I ran SCAN+rVV10 calculations in VASP 6.6.1 for 8 crystals of space group I-42m, and the table gives their band gaps. I took the structures from an earlier relaxation with r2SCAN. Mean atomic masses are taken from the formulas and are not calculated results.

```
crystal	band gap (eV)	mean atomic mass (u)
ZnCu2GeTe4	0.0	96.94
CdAg2SnSe4	0.0	95.34
VAu3O4	0.0	88.23
AlCd2AgSe4	1.2	84.44
Cu2ZnSnSe4	0.0	78.38
TiZnCu2Se4	0.6	69.53
VCu3O4	0.4	38.20
Li3VO4	4.4	16.97
```

The band gap and the mean atomic mass tend to move in opposite directions in this set. Against this trend, AlCd2AgSe4 has a mean atomic mass of 84.44 u, which is higher than the 38.20 u of VCu3O4, although its band gap of 1.2 eV is larger than the 0.4 eV of VCu3O4.